The table below lists the calculated minimum direct gap, electron affinity and ionisation energy of 9 sheets that contain iodine, obtained with PBE0@PBE in GPAW 26.7.0. Structural relaxation was not part of these runs: it had been done before with PBE+D3(BJ).

```
crystal	form	minimum direct gap (eV)	electron affinity (eV)	ionisation energy (eV)
YIO	single layer	5.85	1.9	7.25
MgPb3I8	single layer	4.15	3.0	7.03
PbI2	2 layers	3.85	3.3	7.09
MgCdI4	4 layers	4.15	3.3	7.26
BiSbI6	single layer	3.78	3.4	6.99
BiI3	3 layers	3.77	3.4	7.20
TeI	single layer	2.21	4.0	6.25
IO3	2 layers	4.06	5.5	9.60
LiIO4	3 layers	4.78	5.6	10.38
```

- As a rule, though not without exceptions, a higher ionisation energy goes together with a larger minimum direct gap in this table.
- BiI3 runs against this trend. Its ionisation energy is higher than that of MgPb3I8 (7.20 eV against 7.03 eV), yet its minimum direct gap is smaller (3.77 eV against 4.15 eV).
- Turning to IO3 and YIO, we meet another exception. The ionisation energy is higher for IO3 (9.60 eV) than for YIO (7.25 eV), yet the minimum direct gap of IO3 is smaller, at 4.06 eV compared with 5.85 eV for YIO.
- Reading down the column, YIO has the largest minimum direct gap, 5.85 eV, and TeI the smallest, 2.21 eV.